In this exercise we look at 11 crystals that contain holmium. Their Fermi velocity and maximum atomic spin moment were calculated with PBEsol, using VASP, and are listed in the table.

| crystal | structure | mean Fermi velocity (×10⁵ m/s) | max. spin moment of an atom (μB) |
|---|---|---|---|
| HoN | rock salt | 0.58 | 3.84 |
| HoP | rock salt | 0.30 | 3.72 |
| HoAs | rock salt | 0.30 | 3.68 |
| HoNiSb | half-Heusler | 0.71 | 3.65 |
| HoPtSb | half-Heusler | 0.86 | 3.65 |
| HoPtBi | half-Heusler | 0.90 | 3.61 |
| HoSb | rock salt | 0.32 | 3.61 |
| HoScSb2 | R-3m | 0.39 | 3.58 |
| HoAuSn | half-Heusler | 0.94 | 3.58 |
| CaHoPd2 | Heusler | 1.01 | 3.54 |
| Ho2ZnPd | P4/mmm | 1.00 | 3.52 |

In most cases, a crystal with a higher Fermi velocity has a smaller maximum atomic spin moment. The tendency does not hold for HoPtSb and HoScSb2: HoPtSb has the higher Fermi velocity, 0.86 ×10⁵ m/s against 0.39 ×10⁵ m/s, but a larger maximum atomic spin moment, 3.65 μB against 3.58 μB.